Calculations with LDA in CP2K yield the lattice parameter a, density of states near the Fermi level and formation energy of 7 crystals of space group Pmm2 that contain nitrogen, which the table collects. Mean atomic masses are given by the formula of each crystal and are not calculated results.

| crystal | a (Å) | DOS within 0.2 eV of the Fermi level (states/eV per atom) | mean atomic mass (u) | formation energy (eV/atom) |
|---|---|---|---|---|
| AlP3N4 | 3.454 | 0.276 | 22 | -0.06 |
| AlGa3Bi3N | 3.336 | 0.443 | 110 | 0.04 |
| GaInSbN | 3.273 | 0.284 | 80 | -0.02 |
| Y2AlBN4 | 3.237 | 0.043 | 34 | -1.17 |
| AlGa3SbN3 | 3.101 | 0.165 | 50 | -0.51 |
| B4SbN3 | 2.657 | 0.247 | 26 | 0.01 |
| B3SbN4 | 2.628 | 0.204 | 26 | -0.18 |

Crystals with a higher formation energy tend to have a higher density of states near the Fermi level as well, though not without exception. The tendency does not hold for B4SbN3 and AlP3N4. Although B4SbN3 has a higher formation energy (0.01 eV/atom, compared with -0.06 eV/atom), its density of states near the Fermi level is lower: 0.247 states/eV per atom against 0.276 states/eV per atom.

With 0.443 states/eV per atom, AlGa3Bi3N has the highest density of states near the Fermi level of all, while the density of states near the Fermi level of Y2AlBN4, 0.043 states/eV per atom, is the lowest in the table. Taking the 3 crystals that contain boron as a group, their mean density of states near the Fermi level is 0.165 states/eV per atom, against 0.292 states/eV per atom for all others.